Calculated ionisation energy, mean nearest-neighbour distance and band gap of single layers

The following table gives the ionisation energy, mean nearest-neighbour distance and band gap for 9 single layers. Every entry is the result of an rVV10 calculation performed with Quantum ESPRESSO.

| crystal | ionisation energy (eV) | mean nearest-neighbour distance (Å) | band gap (eV) |
|---|---|---|---|
| PbBr2 | 7.1 | 3.0734 | 2.674 |
| LaBiI6 | 6.7 | 3.1409 | 2.713 |
| Bi2S3 | 6.6 | 2.8151 | 1.092 |
| YBiI6 | 6.6 | 3.0620 | 2.931 |
| InS | 6.5 | 2.5666 | 1.554 |
| Sb2S3 | 6.1 | 2.7518 | 0.755 |
| Ge3SnI8 | 5.9 | 3.0707 | 1.843 |
| HfSe2 | 5.7 | 2.7056 | 0.674 |
| BAs | 5.0 | 1.9686 | 0.770 |

A higher ionisation energy goes, in most cases, with a larger mean nearest-neighbour distance. I note an exception in Bi2S3 and Ge3SnI8. Although Bi2S3 has a higher ionisation energy (6.6 eV) than Ge3SnI8 (5.9 eV), its mean nearest-neighbour distance of 2.8151 Å is smaller than the 3.0707 Å found for Ge3SnI8. Averaged over the 3 crystals that contain bismuth, the ionisation energy is 6.6 eV. For the remaining crystals the mean is 6.0 eV.